Transverse speed of sound and longitudinal speed of sound of crystals that contain calcium

The table lists 12 crystals that contain calcium. For each, it gives the transverse speed of sound and longitudinal speed of sound. All values were calculated with PET-MAD-S 1.6 in UPET 0.3.1.

\begin{tabular}{lrr}
\hline
crystal & transverse speed of sound (km/s) & longitudinal speed of sound (km/s) \\
\hline
CaWSe4 (I4\_1/a) & 1.604 & 3.2 \\
CaSn3Te4 (Pm-3m) & 1.954 & 3.5 \\
CaSnTe2 (P4/mmm) & 2.151 & 3.7 \\
Ca2Au3PdSi4 (C222) & 2.203 & 4.3 \\
CaSn3Se4 (Pm-3m) & 2.226 & 4.0 \\
Ca3LaSn2 (P-3m1) & 2.400 & 4.1 \\
CaZn2Cu3 (Cmmm) & 2.444 & 4.6 \\
Ca4Te3Se (Pm-3m) & 2.603 & 4.4 \\
Sr3CaMg8 (P3m1) & 2.766 & 4.6 \\
CaCuN (P6\_3/mmc) & 3.235 & 6.1 \\
Ca2MgF6 (P-3m1) & 3.298 & 6.5 \\
CaMoO3 (cubic perovskite) & 3.447 & 7.3 \\
\hline
\end{tabular}

There is a trend here. Where the transverse speed of sound is higher, the longitudinal speed of sound is mostly higher as well. An exception is CaSn3Se4 compared with Ca2Au3PdSi4. Its transverse speed of sound is higher: 2.226 km/s versus 2.203 km/s. Its longitudinal speed of sound is lower: 4.0 km/s versus 4.3 km/s. CaMoO3 has the highest longitudinal speed of sound in the table, at 7.3 km/s. CaWSe4 has the lowest, at 3.2 km/s. Consider the crystals that contain tin. There are 4 of them. On average their longitudinal speed of sound is 3.8 km/s, against 5.1 km/s for the others.